For 10 crystals that contain sulfur, the table gives the density, band gap and volume per atom. These values come from calculations with SCAN, carried out in VASP 6.6.1. Unlike the other columns, the mean atomic mass needs no calculation beyond the chemical formula.

| crystal | mean atomic mass (u) | density (g/cm³) | band gap (eV) | volume per atom (Å³) |
|---|---|---|---|---|
| MgPbSeS (P-6m2) | 86 | 6.103 | 1.0 | 23.3 |
| KCu4S3 (P4/mmm) | 49 | 4.735 | 0.0 | 17.1 |
| PtS (P4_2/mmc) | 114 | 10.388 | 0.8 | 18.2 |
| NaYS2 (R-3m) | 44 | 3.263 | 2.7 | 22.4 |
| CaS (rock salt) | 36 | 2.598 | 2.8 | 23.1 |
| K3SbS4 (I-43m) | 46 | 2.656 | 2.6 | 28.7 |
| Ca4TeS3 (Pm-3m) | 48 | 3.136 | 2.5 | 25.4 |
| Hg3Se2S (P3m1) | 132 | 7.836 | 0.0 | 28.0 |
| TlReS4 (I4_1/amd) | 86 | 4.822 | 0.8 | 29.8 |
| Hg2SeS (R3m) | 128 | 7.761 | 0.0 | 27.4 |

There is an inverse tendency here: a higher mean atomic mass usually comes with a smaller band gap. PtS does not fit this tendency: its mean atomic mass is higher than that of KCu4S3 (114 u against 49 u), yet its band gap is larger (0.8 eV against 0.0 eV). The 3 crystals that contain selenium have a mean band gap of 0.3 eV, the others one of 1.7 eV.